**Films that contain silicon: work function and density of states near the Fermi level**

For 12 films that contain silicon we calculated the work function and density of states near the Fermi level with LDA in CP2K, and the results are gathered in the table below. Structure relaxation was done separately with PBE before the calculations shown here.

```
crystal         crystal structure    film  work function (eV)  DOS within 0.2 eV of the Fermi level (states/eV per atom)
MoSiGe(100)                  I4mm   8.2 Å                4.98                                                      0.660
CoCuSi2(100)               Pmn2_1   3.4 Å                4.85                                                      0.539
TiNiSi(100)                  Pnma   9.2 Å                4.80                                                      0.720
TiMo2Si6(001)                C222  19.5 Å                4.74                                                      0.439
TiVCo2Si2(100)             Pmn2_1   7.2 Å                4.74                                                      1.183
Fe3Si(110)                  Fm-3m   4.0 Å                4.63                                                      1.063
TiSi2(001)                   Cmcm   7.2 Å                4.62                                                      0.462
ZrSi2(001)                   Cmcm   9.2 Å                4.61                                                      0.383
Ni2SiGe(010)               Pmc2_1   5.7 Å                4.48                                                      0.665
MnSi(001)                   P2_13   9.0 Å                4.26                                                      0.597
Ti2MoSi6(001)                C222  13.0 Å                4.01                                                      0.611
La2CuSi(110)               P4/mmm  10.3 Å                3.33                                                      0.769
```

The density of states near the Fermi level does not follow the work function in any recognisable pattern across this set.